Below are the minimum optical phonon frequency, lattice parameter c, refractive index and volume per atom for 12 crystals of space group Pna2_1. I computed every value with PBEsol in VASP.

| crystal | min. optical phonon at Γ (cm⁻¹) | c (Å) | long-wavelength refractive index | volume per atom (Å³) |
|---|---|---|---|---|
| BeSiN2 | 287.4 | 4.6758 | 2.144 | 8.35 |
| LiAlO2 | 189.2 | 4.8894 | 1.686 | 10.12 |
| MgSiN2 | 212.6 | 4.9939 | 2.093 | 10.66 |
| LiGaO2 | 123.3 | 5.0163 | 1.825 | 10.79 |
| ZnSiN2 | 139.9 | 5.0293 | 2.272 | 10.28 |
| SiO2 | 92.5 | 5.0595 | 1.493 | 15.21 |
| CdP2 | 55.1 | 5.1612 | 3.160 | 22.90 |
| MgGeN2 | 159.9 | 5.1738 | 2.235 | 11.77 |
| ZnGeN2 | 125.7 | 5.1890 | 2.452 | 11.33 |
| MgSiP2 | 85.5 | 6.3238 | 2.971 | 20.84 |
| MgSiAs2 | 56.1 | 6.5967 | 3.190 | 23.49 |
| LiInSe2 | 40.3 | 6.8170 | 2.442 | 25.93 |

Crystals with a larger volume per atom mostly have a lower minimum optical phonon frequency, though not in every case. One exception is MgGeN2: its volume per atom is larger than that of LiGaO2 (11.77 Å³ against 10.79 Å³), yet its minimum optical phonon frequency is higher (159.9 cm⁻¹ against 123.3 cm⁻¹). Taking only the 5 crystals that contain nitrogen, I get a mean minimum optical phonon frequency of 185.1 cm⁻¹. The others give 91.7 cm⁻¹.